Here we compare 9 crystals with the diamond structure. For each one the table gives the lattice parameter a and density. The values come from BLYP calculations in VASP.

```
crystal  a (Å)  density (g/cm³)
Be       4.974              1.0
Si       5.536              2.2
Ti       5.826              3.2
Se       6.497              3.8
As       6.274              4.0
Cu       5.480              5.1
Fe       4.932              6.2
Ta       6.214             10.0
Pt       5.900             12.6
```

Compare the density with the lattice parameter a. No clear trend links them in this set. Se has the largest lattice parameter a in the table, at 6.497 Å. Fe has the smallest, at 4.932 Å.